None of the values in this table are measured. The density of states near the Fermi level and work function of these 11 films that contain copper come from RPBE calculations carried out in GPAW. The crystal structures were relaxed beforehand with a different method, PBEsol.

| crystal | crystal structure | film | DOS within 0.2 eV of the Fermi level (states/eV per atom) | work function (eV) |
|---|---|---|---|---|
| Co3CuAg2(11-20) | – | 8 Å, Cu at the surface | 0.95 | 4.12 |
| CoNiCu(100) | – | 12 Å, Co at the surface | 1.01 | 5.07 |
| Cu2AsBr(11-20) | P3m1 | 8.9 Å | 0.53 | 4.48 |
| AlCuAg(11-20) | P3m1 | 4.2 Å | 0.54 | 4.32 |
| Co3Cu2Si4(110) | – | 11 Å, Cu at the surface | 0.56 | 4.44 |
| CoCu(10-10) | NiAs type | 4.3 Å | 0.79 | 3.71 |
| HfTiCu2Ge2(100) | I4mm | 7.4 Å | 0.61 | 4.16 |
| Al2Cu(001) | Immm | 4.1 Å | 0.37 | 4.33 |
| FeCu(110) | P4/mmm | 7.0 Å | 0.80 | 4.31 |
| CuIr2(101) | I4/mcm | 8.8 Å | 1.09 | 4.88 |
| Co3Cu2(001) | – | 9 Å, Cu at the surface | 0.95 | 4.38 |

Knowing the density of states near the Fermi level of a crystal here tells you little about its work function. The largest work function in the table belongs to CoNiCu(100), at 5.07 eV, and the smallest to CoCu(10-10), at 3.71 eV.